Calculated with GFN1-xTB in tblite 0.8.0, the maximum shift of a host atom and outward shift of the neighbours of 15 point defects in crystals that contain carbon are collected in the table below.

| crystal | crystal structure | defect | max. shift of a host atom (Å) | mean outward shift of neighbours (Å) |
|---|---|---|---|---|
| Si4Ge4SnC | Cm | Ge vacancy (site 1 of 4), cell of 29 atoms | 0.887 | -0.6 |
| TaSi5C6 | P3m1 | Si vacancy (site 2 of 5), cell of 47 atoms | 0.586 | 0.4 |
| Si4Ge3C | P-43m | C-on-Si antisite, cell of 32 atoms | 0.421 | -0.4 |
| Si5GeSnC5 | P3m1 | Si vacancy (site 3 of 5), cell of 35 atoms | 0.415 | 0.3 |
| Si3Ge3SnC | R3m | Si-on-C antisite, cell of 32 atoms | 0.377 | 0.2 |
| Si2GeC | P-4m2 | C-on-Ge antisite, cell of 32 atoms | 0.351 | -0.4 |
| Si5SnC6 | Pm | C vacancy (site 5 of 6), cell of 23 atoms | 0.314 | -0.2 |
| Si4SnC5 | R3m | C-on-Si antisite (site 3 of 4), cell of 40 atoms | 0.302 | -0.2 |
| Si3SnC4 | P-43m | C-on-Si antisite, cell of 32 atoms | 0.290 | -0.3 |
| Si3GeSnC3 | P3m1 | Si vacancy (next to 4 C), cell of 31 atoms | 0.263 | 0.2 |
| Si4Ge11C | Pm | Ge vacancy (site 7 of 11), cell of 31 atoms | 0.113 | 0.0 |
| V4C3N | Pm-3m | N vacancy, cell of 31 atoms | 0.067 | -0.1 |
| VC | rock salt | C vacancy, cell of 31 atoms | 0.057 | -0.1 |
| TiVC2 | R-3m | C vacancy, cell of 27 atoms | 0.056 | 0.0 |
| Ti2CN | P-3m1 | C vacancy (site 2 of 2), cell of 47 atoms | 0.025 | 0.0 |

Across the table, knowing the outward shift of the neighbours of a crystal says little about its maximum shift of a host atom.